**Computed density, density of states near the Fermi level, lattice parameter a and Fermi velocity of crystals with the half-Heusler structure**

For 17 crystals with the half-Heusler structure, the density, density of states near the Fermi level, lattice parameter a and Fermi velocity given here were obtained from calculations with PBE, performed in Quantum ESPRESSO 7.5.

```
crystal  density (g/cm³)  DOS within 0.2 eV of the Fermi level (states/eV per atom)   a (Å)  mean Fermi velocity (×10⁵ m/s)
MgAuN               8.99                                                      0.284  5.5814                            3.07
CoNiSi              6.24                                                      1.598  5.3721                            1.90
MnAuSb              9.26                                                      0.461  6.4483                            4.56
HfZnSb              8.21                                                      1.293  6.6625                            3.15
MnNiSb              7.57                                                      0.251  5.9099                            7.96
ScInSn              5.57                                                      1.046  6.9253                            3.96
MnPtSb             10.21                                                      0.313  6.2306                            6.96
MnPdSb              7.81                                                      0.311  6.2217                            7.49
CuClF               4.42                                                      1.420  5.6186                            0.80
MnNiAs              6.97                                                      0.278  5.6420                            6.42
KInPd               4.97                                                      0.533  7.0314                            4.88
AlCoNi              5.80                                                      1.547  5.4917                            1.78
VRuSi               6.42                                                      1.522  5.7123                            2.25
PdPtSi             11.61                                                      0.479  5.7341                            6.20
CoMoSi              7.12                                                      1.261  5.5460                            1.82
ScTlGe              6.78                                                      0.907  6.8080                            4.18
HfCuSb              9.05                                                      0.897  6.4399                            2.59
```

The values of the density of states near the Fermi level span the interval between 0.251 states/eV per atom, found for MnNiSb, and 1.598 states/eV per atom, found for CoNiSi. A higher Fermi velocity is, for the most part, accompanied by a lower density of states near the Fermi level. One deviation concerns KInPd and MgAuN. The Fermi velocity is higher for KInPd, at 4.88 ×10⁵ m/s against 3.07 ×10⁵ m/s, but the density of states near the Fermi level of KInPd, 0.533 states/eV per atom, is higher than that of MgAuN, 0.284 states/eV per atom. Among the crystals in the table, 3 contain cobalt. Their mean density of states near the Fermi level is 1.469 states/eV per atom, compared with 0.714 states/eV per atom for the remainder.